### Calculated volume per atom, Poisson's ratio and bulk modulus of crystals of space group Amm2

For 13 crystals of space group Amm2, MACE calculations at the MACE-MPA-0 level give the volume per atom, Poisson's ratio and bulk modulus shown below. Mean atomic mass comes from the formula, not from the calculations.

```
crystal      volume per atom (Å³)  Poisson's ratio  bulk modulus (GPa)  mean atomic mass (u)
Ta3Nb3Al4                    17.1           0.2939              203.64                 92.95
BaSrZr2O6                    15.1           0.2634              135.96                 50.34
GaIn3Sb2P2                   29.7           0.3147               50.16                 89.96
Mg5Al3                       20.2           0.3426               49.68                 25.31
Al3NiCuRu3                   13.1           0.2752              180.53                 63.30
Fe2Co2NiPt                   12.2           0.3085              184.28                 80.55
SrLaSn8                      28.6           0.3166               42.74                117.62
Ta2NbCN2                     11.6           0.3529              284.06                 82.47
NiPdGe                       13.9           0.3722              151.59                 79.25
Al2In2Sb3As                  31.1           0.3060               47.40                 90.48
ZnCdSi4O10                   10.4           0.3171              167.75                 28.13
Y2Mn2AlSb                    21.5           0.2362               53.34                 72.74
Li8SnPbO8                    11.3           0.2665               73.41                 28.30
```

- The Poisson's ratio is highest for NiPdGe, at 0.3722, and lowest for Y2Mn2AlSb, at 0.2362.
- Here Poisson's ratio says little about volume per atom.
- With almost equal Poisson's ratios, 0.3166 and 0.3171, SrLaSn8 and ZnCdSi4O10 still differ clearly in volume per atom: 28.6 Å³ against 10.4 Å³.